We calculated the band gaps of 7 crystals that contain chlorine. The method was B3LYP. The calculations ran in Quantum ESPRESSO. These calculations start from structures relaxed with PBEsol. The column with the mean atomic mass needs no calculation. The formula determines it.

```json
[
  {"crystal": "BeCl2", "structure": "P3_121", "band gap (eV)": 8.5, "mean atomic mass (u)": 26.64},
  {"crystal": "K2TiCl6", "structure": "Fm-3m", "band gap (eV)": 3.8, "mean atomic mass (u)": 37.64},
  {"crystal": "AgCl", "structure": "rock salt", "band gap (eV)": 2.7, "mean atomic mass (u)": 71.66},
  {"crystal": "CuCl", "structure": "zinc blende", "band gap (eV)": 2.8, "mean atomic mass (u)": 49.50},
  {"crystal": "CsCl", "structure": "CsCl type", "band gap (eV)": 6.9, "mean atomic mass (u)": 84.18},
  {"crystal": "RbCl", "structure": "CsCl type", "band gap (eV)": 6.9, "mean atomic mass (u)": 60.46},
  {"crystal": "CsRbCl2", "structure": "P4/mmm", "band gap (eV)": 6.8, "mean atomic mass (u)": 72.32}
]
```

The band gap ranges from 2.7 eV for AgCl to 8.5 eV for BeCl2. For these crystals, knowing the band gap does not help to guess the mean atomic mass.